Computed distance to the site's neighbours and maximum gap near the Fermi level for point defects in crystals that contain silicon

This table gives calculated distance to the site's neighbours and maximum gap near the Fermi level for 16 point defects in crystals that contain silicon. The calculations used PBEsol and were run in Quantum ESPRESSO.

| crystal | crystal structure | defect | mean distance to neighbours (Å) | max. gap near the Fermi level (eV) |
|---|---|---|---|---|
| Si | diamond | Ga-doped, cell of 54 atoms | 2.374 | 0.377 |
| Si4GeC5 | P3m1 | In-doped, cell of 40 atoms | 2.113 | 0.810 |
| TiSiC2 | P6_3mc | Ta-doped, cell of 32 atoms | 2.030 | 1.092 |
| Si2SnN4 | P2_1/m | Sb-doped, cell of 28 atoms | 2.011 | 1.260 |
| Ge2SiN4 | I-42d | Sb-doped, cell of 28 atoms | 2.082 | 1.354 |
| Si3Sn3N8 | Pm | B-doped, cell of 28 atoms | 1.628 | 1.393 |
| SiC | wurtzite | B-doped, cell of 48 atoms | 1.933 | 1.899 |
| SiBi12O20 | I23 | H-doped, cell of 33 atoms | 2.226 | 2.080 |
| Si3GeO8 | Cmmm | 8.33% Sb | 2.034 | 2.580 |
| Si3Ge3N8 | P-6 | 6.25% O | 1.924 | 2.637 |
| Si3N4 | I-43d | S-doped, cell of 28 atoms | 2.125 | 2.852 |
| SiO2 | P6_322 | 25% Sb | 1.989 | 2.884 |
| Ba2SiO4 | Pnma | Pb-doped, cell of 28 atoms | 2.376 | 3.956 |
| ZrSiO4 | I4_1/a | Hf-doped, cell of 24 atoms | 2.187 | 4.296 |
| Mg2SiO4 | P-3m1 | 25% Na | 2.279 | 4.710 |
| Y2Si2O7 | C2/m | Ge-doped, cell of 33 atoms | 1.746 | 4.710 |

Crystals that contain oxygen (7 of them) average 3.602 eV in maximum gap near the Fermi level, against 1.519 eV for the remainder. The maximum gap near the Fermi level and the distance to the site's neighbours show no clear relation in this table.